### Crystals that contain aluminium: effective hole mass, effective electron mass and band gap

Calculations with PBE in CP2K gave the effective hole mass, effective electron mass and band gap of the 10 crystals that contain aluminium listed here. Before these calculations, all structures had been relaxed using r2SCAN. The mean atomic mass listed for each crystal followed from its formula and was not computed.

| crystal | structure | hole mass (mₑ) | electron mass (mₑ) | band gap (eV) | mean atomic mass (u) |
|---|---|---|---|---|---|
| Al7Ga2InSb6As4 | Pm | 0.134 | 0.064 | 0.35 | 73.67 |
| AlGaIn4N6 | Cm | 0.201 | 0.078 | 0.50 | 53.34 |
| Al5In2As6P | Cm | 0.218 | 0.094 | 1.24 | 60.36 |
| Al4In2SbAs3P2 | Cm | 0.199 | 0.106 | 0.81 | 62.17 |
| AlGaIn6Se8 | Amm2 | 0.414 | 0.434 | 0.38 | 88.59 |
| YAlO3 | cubic perovskite | 0.744 | 0.453 | 2.93 | 32.78 |
| KAlSiO4 | P6_3 | 1.965 | 0.497 | 4.73 | 22.59 |
| LaLuYAlO6 | R3 | 2.390 | 0.565 | 4.02 | 52.58 |
| TaNbAl2O8 | Cmmm | 1.654 | 0.909 | 1.53 | 37.98 |
| SrZrAl2O6 | I-42m | 0.997 | 1.201 | 2.87 | 32.88 |

KAlSiO4 showed the largest band gap in the table (4.73 eV), while the smallest band gap, 0.35 eV, was found for Al7Ga2InSb6As4. The crystals with the higher mean atomic mass generally had the smaller band gap. Compared with SrZrAl2O6, LaLuYAlO6 had a higher mean atomic mass, 52.58 u against 32.88 u, but a larger band gap, 4.02 eV against 2.87 eV, contrary to the tendency. For AlGaIn4N6 the mean atomic mass came to 53.34 u and for LaLuYAlO6 to 52.58 u, almost the same, yet the band gap was 0.50 eV for AlGaIn4N6 and 4.02 eV for LaLuYAlO6. Calculations with PBE usually underestimate band gaps compared with measurement, so the values here were expected to be too small.